For 12 crystals that contain niobium, the table gives the minimum direct gaps as calculated with LDA in GPAW. Relaxation of the crystal structures had been done with r2SCAN before the present calculations. Unlike the other columns, the mean atomic mass is taken from the formula, not from the calculations.

```
crystal                minimum direct gap (eV)  mean atomic mass (u)
NaNbO3 (R-3)                               4.1                 32.78
Ba2YNbO6 (Fm-3m)                           2.8                 55.25
Nb2O5 (C2/c)                               2.7                 37.97
NaCaHfNbO6 (F-43m)                         2.4                 43.05
K3Ta2NbB2O12 (Amm2)                        2.4                 39.29
K2TaNbO6 (Amm2)                            2.2                 44.80
Ta2NbTl3B2O12 (Amm2)                       2.2                 64.08
NbGaO4 (I-4m2)                             2.0                 37.77
NaNbO3 (P4/mbm)                            2.0                 32.78
NaNbN2 (R-3m)                              1.3                 35.98
NbFeSb (half-Heusler)                      1.2                 90.17
Ba2ScNbO6 (P4/mmm)                         0.7                 50.85
```

Knowing the mean atomic mass of a crystal here says little about its minimum direct gap. With 4.1 eV, NaNbO3 (R-3) has the largest minimum direct gap of all, while the minimum direct gap of Ba2ScNbO6, 0.7 eV, is the smallest in the table.